# Calculated net spin moment per atom and density of states near the Fermi level of films that contain palladium

The table lists the net spin moment per atom and density of states near the Fermi level of 7 films that contain palladium, calculated with PBEsol in SIESTA 5.4.2. The crystal structures had previously been relaxed with PBE.

\begin{tabular}{lrrrr}
\hline
crystal & crystal structure & film & net moment per atom (μB) & DOS within 0.2 eV of the Fermi level (states/eV per atom) \\
\hline
FePd(11-20) & R-3m & 5.4 Å & 1.688 & 0.869 \\
Co2Pd(10-10) & P6\_3/mmc & 14.5 Å & 1.380 & 1.307 \\
Fe3Pd2Pt(110) & P4/mmm & 7.7 Å & 1.728 & 1.010 \\
Co2Ni2PdPt(001) & – & 13 Å, Pd at the surface & 0.977 & 1.307 \\
Ni3Pd2(001) & Immm & 13.5 Å & 0.569 & 1.792 \\
NiPd(11-20) & R-3m & 5.4 Å & 0.563 & 1.879 \\
Co2PdPt(110) & Pmmm & 6.5 Å & 1.188 & 1.201 \\
\hline
\end{tabular}

At 1.728 μB, the net spin moment per atom of Fe3Pd2Pt(110) is the largest in the table. That of NiPd(11-20), 0.563 μB, is the smallest. On the whole, the net spin moment per atom is smaller where the density of states near the Fermi level is higher. Compare Co2Pd(10-10) with Co2PdPt(110): the density of states near the Fermi level is 1.307 states/eV per atom and 1.201 states/eV per atom respectively, so Co2Pd(10-10) has the higher density of states near the Fermi level, yet its net spin moment per atom is larger (1.380 μB against 1.188 μB). Splitting the table, the 3 crystals that contain nickel average 0.703 μB in net spin moment per atom, while the others average 1.496 μB.